This table gives the mean nearest-neighbour distance and density for 7 crystals of space group P4/nmm that contain oxygen. The values come from calculations with MACE-MPA-0+D3(BJ), done in MACE 0.3.16.

| crystal | mean nearest-neighbour distance (Å) | density (g/cm³) |
|---|---|---|
| NdIO | 2.699 | 6.5 |
| Sb2S2O | 2.426 | 5.4 |
| AcClO | 2.690 | 7.5 |
| YCuSO | 2.309 | 5.6 |
| CeHfO4 | 2.255 | 8.8 |
| YCuSeO | 2.367 | 6.4 |
| LuBiS2O | 2.445 | 7.5 |

The density ranges from 5.4 g/cm³ for Sb2S2O to 8.8 g/cm³ for CeHfO4. Knowing the mean nearest-neighbour distance of a crystal here says little about its density. If only the 3 crystals that contain sulfur are counted, the mean density is 6.2 g/cm³. The other crystals give a mean of 7.3 g/cm³.